Calculations with PBEsol, performed in the unnamed code, provide the mean nearest-neighbour distance and electron mean free path at 300 K of 15 crystals that contain iridium, which are shown in the table.

| crystal | mean nearest-neighbour distance (Å) | electron mean free path at 300 K (nm) |
|---|---|---|
| IrSn (NiAs type) | 2.6903 | 12.1 |
| AgRhIr2 (P3m1) | 2.6762 | 7.8 |
| Cu2AgIr (P3m1) | 2.5736 | 9.7 |
| IrRu (P4/mmm) | 2.6815 | 7.2 |
| AgIr2W (P4/mmm) | 2.7050 | 4.8 |
| NiIrGe (P4/nmm) | 2.3886 | 1.6 |
| ZrIr3 (Cu3Au type) | 2.7809 | 10.4 |
| AlIr7 (Fm-3m) | 2.7027 | 8.0 |
| PtIr (R-3m) | 2.7286 | 5.9 |
| Al3NiCuIr (P4mm) | 2.5262 | 20.3 |
| IrMo (Pmma) | 2.7013 | 7.8 |
| Al2RhIr (P3m1) | 2.4961 | 6.3 |
| Pt2RhIr (P3m1) | 2.6813 | 4.6 |
| V5Ir (Cmmm) | 2.5269 | 7.2 |
| Hf2Al3Ir (R-3m) | 2.7149 | 5.9 |

Of all the entries, NiIrGe shows the shortest electron mean free path at 300 K and Al3NiCuIr the longest, with values of 1.6 nm and 20.3 nm respectively. No clear connection between the electron mean free path at 300 K and the mean nearest-neighbour distance can be seen among these crystals.